Calculations with SCAN in VASP 6.6.1 gave the band gaps of 13 crystals of space group Cm that contain oxygen, which are listed here. The calculations used structures previously relaxed with r2SCAN. No calculation is involved in the mean atomic mass, which is determined by the formula.

```json
[
  {"crystal": "HfAl2MoO8", "mean atomic mass (u)": 38.03, "band gap (eV)": 1.78},
  {"crystal": "HfAlGaMoO8", "mean atomic mass (u)": 41.59, "band gap (eV)": 1.96},
  {"crystal": "Mg2Zn2SiGeO8", "mean atomic mass (u)": 29.15, "band gap (eV)": 3.33},
  {"crystal": "Zr2HfNbO8", "mean atomic mass (u)": 48.49, "band gap (eV)": 0.00},
  {"crystal": "Ti2SnPb3O9", "mean atomic mass (u)": 65.34, "band gap (eV)": 2.74},
  {"crystal": "In3Cu5O4", "mean atomic mass (u)": 60.52, "band gap (eV)": 0.00},
  {"crystal": "CdSnO3", "mean atomic mass (u)": 55.82, "band gap (eV)": 0.61},
  {"crystal": "Zr2HfGeO8", "mean atomic mass (u)": 46.80, "band gap (eV)": 4.19},
  {"crystal": "Zr2Si2SO7", "mean atomic mass (u)": 31.89, "band gap (eV)": 3.27},
  {"crystal": "Al4B2O", "mean atomic mass (u)": 20.79, "band gap (eV)": 0.00},
  {"crystal": "Lu2NbAlO7", "mean atomic mass (u)": 52.89, "band gap (eV)": 4.50},
  {"crystal": "Mg2Zn3O5", "mean atomic mass (u)": 32.47, "band gap (eV)": 2.03},
  {"crystal": "Al2SiGeO7", "mean atomic mass (u)": 24.24, "band gap (eV)": 4.47}
]
```

Crystals that contain germanium, 3 in number, average a band gap of 4.00 eV. The rest average 1.69 eV. In these data, the mean atomic mass gives no clear indication of the band gap.